# Computed density, mean nearest-neighbour distance and band gap of crystals that contain lithium

The values of density, mean nearest-neighbour distance and band gap shown here for 10 crystals that contain lithium come from revTPSS calculations carried out in VASP 6.6.1. The mean atomic mass was worked out from the formula of each crystal, not from the calculations.

| crystal | structure | mean atomic mass (u) | density (g/cm³) | mean nearest-neighbour distance (Å) | band gap (eV) |
|---|---|---|---|---|---|
| Li2O | Pn-3m | 9.96 | 1.4 | 1.80 | 2.754 |
| LiCoO2 | R-3m | 24.47 | 5.1 | 1.96 | 1.355 |
| LiAgB2O4 | I-4 | 25.05 | 4.9 | 1.68 | 2.521 |
| Li4Mg8Ga3Ag | Pm-3m | 33.70 | 3.1 | 2.84 | 0.000 |
| LiMg2Ag | Heusler | 40.86 | 3.8 | 2.86 | 0.000 |
| LiCo6P4 | P-6m2 | 44.04 | 6.7 | 2.24 | 0.000 |
| Ca2Li2SbAs | Pmm2 | 48.45 | 3.4 | 2.74 | 0.000 |
| LiAlSn | half-Heusler | 50.88 | 3.8 | 2.78 | 0.000 |
| LiScTeS | Pmm2 | 52.89 | 3.9 | 2.52 | 0.000 |
| LiAgSe | half-Heusler | 64.59 | 5.5 | 2.67 | 0.303 |

Of all the entries, LiMg2Ag comes out with the largest mean nearest-neighbour distance (2.86 Å) and LiAgB2O4 with the smallest mean nearest-neighbour distance (1.68 Å). Crystals with a larger band gap mostly show a smaller mean nearest-neighbour distance, with some exceptions. Comparing LiAgSe and LiCo6P4 shows an exception. The band gap is larger for LiAgSe (0.303 eV) than for LiCo6P4 (0.000 eV). The mean nearest-neighbour distance, however, is larger for LiAgSe (2.67 Å) than for LiCo6P4 (2.24 Å).